Below are net spin moment per atom and band gap on the k-point mesh of 10 crystals of space group Cmmm that contain oxygen, calculated with PBE+U using VASP. Gaps under 0.1 eV are given as zero. These results say nothing about whether each crystal can be synthesised, and a few of them exist only on paper.

```
crystal     net moment per atom (μB)  gap on the k-point mesh (eV)
Cr2FePtO6                      1.025                           0.0
Mn3CdO6                        1.100                           0.0
La4TlNiO8                      0.092                           0.0
La4NiAgO8                      0.085                           0.0
Ba2LuMn4O8                     1.218                           0.0
V2PtO6                         0.000                           0.9
LiLa4VO8                       0.000                           1.1
K2Nb5FeO15                     0.217                           1.4
NaGd4FeO8                      0.000                           1.5
Sr4TaCoO8                      0.000                           1.9
```

The net spin moment per atom and the band gap on the k-point mesh tend to move in opposite directions: larger net spin moment per atom, smaller band gap on the k-point mesh. One exception is K2Nb5FeO15. Its net spin moment per atom is larger than that of La4NiAgO8 (0.217 μB vs 0.085 μB), but its band gap on the k-point mesh is larger (1.4 eV vs 0.0 eV). For the 3 entries that contain lanthanum, the net spin moment per atom averages 0.059 μB. The remaining ones average 0.509 μB.